Calculations with HSE06 in the unnamed code gave the maximum atomic spin moments of 10 crystals of three elements, which are listed in the table. The calculations used structures relaxed beforehand with PBEsol. Mean atomic masses were taken from the chemical formulas, not from the calculations.

| crystal | structure | max. spin moment of an atom (μB) | mean atomic mass (u) |
|---|---|---|---|
| BiFeO3 | C2/m | 3.96 | 62.6 |
| ZnFeO2 | P4/mmm | 3.56 | 38.3 |
| MnInO3 | Pnma | 3.41 | 43.6 |
| Cr5Te3S5 | Cm | 3.02 | 61.8 |
| Ca2Mn3O8 | C2/m | 2.63 | 28.7 |
| MgCoO2 | R-3m | 2.63 | 28.8 |
| LuCrO3 | Pnma | 2.42 | 55.0 |
| ZnNi3O4 | Pm-3m | 1.72 | 38.2 |
| NiMoSi | half-Heusler | 1.21 | 60.9 |
| V3PbO8 | Cmmm | 0.82 | 40.7 |

The maximum atomic spin moment was largest for BiFeO3, with 3.96 μB, and smallest for V3PbO8, with 0.82 μB. In this set, the mean atomic mass did not follow the maximum atomic spin moment in any clear way.